## Density of states near the Fermi level and net spin moment per atom in a set of crystals that contain phosphorus

Below are the density of states near the Fermi level and net spin moment per atom of 8 crystals that contain phosphorus. We calculated them with PBE, using VASP.

| crystal | structure | DOS within 0.2 eV of the Fermi level (states/eV per atom) | net moment per atom (μB) |
|---|---|---|---|
| Cr2PI | Pmn2_1 | 0.673 | 0.0 |
| LuCo3P2 | P6/mmm | 0.628 | 0.0 |
| HfVAsP | Imm2 | 0.638 | 0.2 |
| LaCo2P2 | I4/mmm | 0.711 | 0.2 |
| MnNiP2 | P-3m1 | 0.504 | 0.4 |
| MnNiPI | P3m1 | 0.526 | 0.8 |
| Mn3Ni3BiP2 | P-6 | 0.727 | 1.0 |
| Mn2AsP | P-6m2 | 0.676 | 1.2 |

Knowing the density of states near the Fermi level of a crystal here does not help to guess its net spin moment per atom. The mean net spin moment per atom is 0.8 μB for the 4 crystals that contain manganese, and 0.1 μB for the rest.